# Crystals that contain zirconium: minimum direct gap and volume per atom

Using GPAW 26.7.0 and r2SCAN, the minimum direct gap and volume per atom were calculated for 9 crystals that contain zirconium. The results are tabulated below.

| crystal | minimum direct gap (eV) | volume per atom (Å³) |
|---|---|---|
| Zr3HfSe8 (P-43m) | 0.84 | 23.903 |
| Zr3HfS8 (P-43m) | 1.28 | 20.581 |
| ZrHfSeO3 (Pmm2) | 1.45 | 16.104 |
| Mg2ZrSnO6 (Fm-3m) | 1.72 | 12.993 |
| ZrAl2PbO6 (R32) | 3.02 | 10.509 |
| ZrHfO4 (P4/mmm) | 3.95 | 10.857 |
| ZrHf2TiO8 (I-42m) | 3.99 | 10.934 |
| ZrHf2O6 (P-3m1) | 4.23 | 10.834 |
| SrCaZr2O6 (P4/mmm) | 4.23 | 14.017 |

Among the crystals listed, Zr3HfSe8 has the largest volume per atom, at 23.903 Å³, while ZrAl2PbO6 has the smallest, at 10.509 Å³. Taken as a whole, the entries with a larger minimum direct gap show a smaller volume per atom in most cases. A case that does not fit is the comparison of SrCaZr2O6 (minimum direct gap 4.23 eV, volume per atom 14.017 Å³) with ZrAl2PbO6 (minimum direct gap 3.02 eV, volume per atom 10.509 Å³), where the larger minimum direct gap is accompanied by a larger volume per atom.

Whether all of these crystals can actually be made is not shown by such calculations, and some are known only on paper.